The table below lists Young's modulus, mean nearest-neighbour distance, electronic permittivity and density for 13 crystals of space group F-43m, calculated with PBEsol in Quantum ESPRESSO 7.5.

| crystal | Young's modulus (GPa) | mean nearest-neighbour distance (Å) | electronic relative permittivity | density (g/cm³) |
|---|---|---|---|---|
| MgZrInIr | 140 | 2.84 | 20.35 | 10.0 |
| LiHfAlPd | 188 | 2.72 | 20.02 | 8.6 |
| Si4GePbN8 | 394 | 1.90 | 6.74 | 6.2 |
| SrCaOsH6 | 90 | 1.92 | 4.59 | 5.4 |
| ZrSi4GeN8 | 346 | 1.90 | 6.65 | 4.9 |
| MgZnAl4Se8 | 81 | 2.51 | 7.66 | 4.6 |
| TiSi5N8 | 444 | 1.85 | 6.62 | 4.1 |
| CsRbNaScF6 | 57 | 2.26 | 2.31 | 4.0 |
| CsKPdF6 | 18 | 2.18 | 2.34 | 4.0 |
| CsKSiF6 | 17 | 2.01 | 1.97 | 3.3 |
| HfSiO4 | 62 | 1.68 | 2.23 | 3.2 |
| ZrSiO4 | 57 | 1.68 | 2.32 | 2.2 |
| TiSiO4 | 72 | 1.65 | 2.60 | 1.9 |

Electronic permittivity and Young's modulus tend to rise together: where electronic permittivity is higher, Young's modulus is usually higher. An exception: MgZrInIr has an electronic permittivity of 20.35 against 6.62 for TiSi5N8, so the higher value, but a Young's modulus of 140 GPa against 444 GPa, which is lower. Another exception: CsKPdF6 has a higher electronic permittivity than HfSiO4 (2.34 versus 2.23), while its Young's modulus is lower (18 GPa versus 62 GPa). Down the group, Young's modulus does not change in one direction: TiSiO4 72 GPa, ZrSiO4 57 GPa, HfSiO4 62 GPa. The highest Young's modulus in the table belongs to TiSi5N8 at 444 GPa, the lowest to CsKSiF6 at 17 GPa.